Notes on maximum atomic spin moment, change in volume per atom and maximum gap near the Fermi level of point defects in crystals that contain aluminium

I ran HSE06 calculations in the unnamed plane-wave code for 14 point defects in crystals that contain aluminium and collected their maximum atomic spin moment, change in volume per atom and maximum gap near the Fermi level in the table below.

```
crystal     crystal structure                      defect  max. spin moment of an atom (μB)  change in volume (%)  max. gap near the Fermi level (eV)
AlAgTe2                 I-42d  As-doped, cell of 32 atoms                               0.3                 -1.49                                 1.5
AlGaPN                 Pmn2_1                    12.5% Mn                               3.7                 -0.40                                 0.4
BaAl2Se2S2               Cccm                    6.25% As                               0.4                  0.12                                 2.5
ZnAl2O4                spinel  Co-doped, cell of 28 atoms                               2.6                  0.14                                 4.9
AlCuO2               P6_3/mmc  Pt-doped, cell of 32 atoms                               0.3                  0.47                                 1.2
CaAl2O4                P2_1/m  Ag-doped, cell of 28 atoms                               0.5                  0.52                                 3.6
MgAl2O4                  Cmcm   H-doped, cell of 70 atoms                               0.1                  0.66                                 5.0
Mg2AlAgS4               I-42m  Na-doped, cell of 40 atoms                               0.1                  1.11                                 3.2
Al2O3                    Pbcn  Ge-doped, cell of 40 atoms                               0.3                  1.65                                 3.7
AlWO4                    C2/m   B-doped, cell of 36 atoms                               0.5                  2.41                                 1.6
BaLaAlS4               P2_1/m  Sn-doped, cell of 28 atoms                               0.2                  2.70                                 1.6
AlAgO2                 Pna2_1   P-doped, cell of 32 atoms                               0.3                  3.86                                 0.9
Sr3Al2O6               I4/mmm   P-doped, cell of 44 atoms                               0.4                  4.31                                 2.0
Al4CO4                 Cmc2_1                    12.5% Pb                               0.4                  5.86                                 1.6
```

Of all entries, H-doped MgAl2O4 comes out with the largest maximum gap near the Fermi level (5.0 eV). The smallest maximum gap near the Fermi level is that of AlGaPN with 12.5% Mn, at 0.4 eV. I see no clear relation between maximum gap near the Fermi level and maximum atomic spin moment in this table.